### Crystals of space group R-3m: calculated density of states near the Fermi level, mean nearest-neighbour distance and formation energy

This entry collects density of states near the Fermi level, mean nearest-neighbour distance and formation energy for 16 crystals of space group R-3m. The values come from PBE calculations carried out in CP2K.

```json
[
  {"crystal": "ZrHf", "DOS within 0.2 eV of the Fermi level (states/eV per atom)": 1.5, "mean nearest-neighbour distance (Å)": 3.1898, "formation energy (eV/atom)": 0.0637},
  {"crystal": "HgPbTe2", "DOS within 0.2 eV of the Fermi level (states/eV per atom)": 0.3, "mean nearest-neighbour distance (Å)": 3.1545, "formation energy (eV/atom)": -0.1894},
  {"crystal": "Hg2TeS", "DOS within 0.2 eV of the Fermi level (states/eV per atom)": 0.6, "mean nearest-neighbour distance (Å)": 2.8978, "formation energy (eV/atom)": 0.0181},
  {"crystal": "Cd2TeS", "DOS within 0.2 eV of the Fermi level (states/eV per atom)": 0.3, "mean nearest-neighbour distance (Å)": 2.8631, "formation energy (eV/atom)": -0.3643},
  {"crystal": "MgPt", "DOS within 0.2 eV of the Fermi level (states/eV per atom)": 0.5, "mean nearest-neighbour distance (Å)": 2.7597, "formation energy (eV/atom)": -0.4913},
  {"crystal": "TaMo", "DOS within 0.2 eV of the Fermi level (states/eV per atom)": 1.0, "mean nearest-neighbour distance (Å)": 2.7578, "formation energy (eV/atom)": 0.2219},
  {"crystal": "HfSnS4", "DOS within 0.2 eV of the Fermi level (states/eV per atom)": 0.6, "mean nearest-neighbour distance (Å)": 2.6657, "formation energy (eV/atom)": -0.6790},
  {"crystal": "ZrTiGe2", "DOS within 0.2 eV of the Fermi level (states/eV per atom)": 0.3, "mean nearest-neighbour distance (Å)": 2.6452, "formation energy (eV/atom)": -0.6199},
  {"crystal": "HfTiGe2", "DOS within 0.2 eV of the Fermi level (states/eV per atom)": 0.3, "mean nearest-neighbour distance (Å)": 2.6404, "formation energy (eV/atom)": -0.5524},
  {"crystal": "Mg2Ni3P", "DOS within 0.2 eV of the Fermi level (states/eV per atom)": 0.5, "mean nearest-neighbour distance (Å)": 2.4439, "formation energy (eV/atom)": -0.4358},
  {"crystal": "Hf3NbC4", "DOS within 0.2 eV of the Fermi level (states/eV per atom)": 0.2, "mean nearest-neighbour distance (Å)": 2.2834, "formation energy (eV/atom)": -0.9778},
  {"crystal": "Hf2CO", "DOS within 0.2 eV of the Fermi level (states/eV per atom)": 0.3, "mean nearest-neighbour distance (Å)": 2.2706, "formation energy (eV/atom)": -1.8482},
  {"crystal": "Hf5CO4", "DOS within 0.2 eV of the Fermi level (states/eV per atom)": 0.4, "mean nearest-neighbour distance (Å)": 2.2545, "formation energy (eV/atom)": -1.9706},
  {"crystal": "ZrWN2", "DOS within 0.2 eV of the Fermi level (states/eV per atom)": 0.5, "mean nearest-neighbour distance (Å)": 2.2049, "formation energy (eV/atom)": -0.8781},
  {"crystal": "Nb3V2N5", "DOS within 0.2 eV of the Fermi level (states/eV per atom)": 0.6, "mean nearest-neighbour distance (Å)": 2.1356, "formation energy (eV/atom)": -1.0199},
  {"crystal": "Ti2C", "DOS within 0.2 eV of the Fermi level (states/eV per atom)": 0.6, "mean nearest-neighbour distance (Å)": 2.1160, "formation energy (eV/atom)": -0.6996}
]
```

As a rule, though not always, a higher formation energy comes with a larger mean nearest-neighbour distance. Ti2C does not follow this pattern: its formation energy is higher than that of Hf2CO (-0.6996 eV/atom against -1.8482 eV/atom), yet its mean nearest-neighbour distance is smaller (2.1160 Å against 2.2706 Å). ZrHf has the largest mean nearest-neighbour distance in the table, at 3.1898 Å, while Ti2C has the smallest, at 2.1160 Å.